## Calculated Debye temperature, elastic constant C12 and band gap of crystals of two elements

Below are the Debye temperature, elastic constant C12 and band gap of 16 crystals of two elements. All values come from r2SCAN+D4 calculations run in VASP.

| crystal | structure | elastic Debye temperature (K) | C12 (GPa) | band gap (eV) |
|---|---|---|---|---|
| BeSe | zinc blende | 467 | 54.3 | 3.107 |
| LaBi | rock salt | 195 | 14.4 | 0.000 |
| ZnSe | zinc blende | 269 | 55.2 | 1.925 |
| ZnTe | zinc blende | 221 | 40.7 | 1.862 |
| MgTe | zinc blende | 197 | 33.5 | 3.155 |
| In2Au | antifluorite | 176 | 60.2 | 0.000 |
| Cu2O | Pn-3m | 149 | 126.3 | 0.792 |
| CaTl | CsCl type | 181 | 31.2 | 0.000 |
| LaSb | rock salt | 235 | 16.3 | 0.000 |
| MgO | zinc blende | 627 | 115.6 | 4.387 |
| AlN | zinc blende | 969 | 166.4 | 3.942 |
| Ga2Au | antifluorite | 115 | 82.7 | 0.000 |
| BeS | zinc blende | 735 | 67.0 | 3.582 |
| InN | zinc blende | 378 | 122.5 | 0.000 |
| BeTe | zinc blende | 341 | 40.2 | 2.345 |
| Al2Au | antifluorite | 311 | 101.2 | 0.000 |

- A larger band gap is, as a rule, accompanied by a higher Debye temperature.
- The tendency does not hold for MgTe and InN. Although the band gap of MgTe, 3.155 eV, is larger than that of InN, 0.000 eV, its Debye temperature of 197 K is lower than the 378 K of InN.
- Going down the group gives a Debye temperature that falls throughout: BeS 735 K, BeSe 467 K, BeTe 341 K.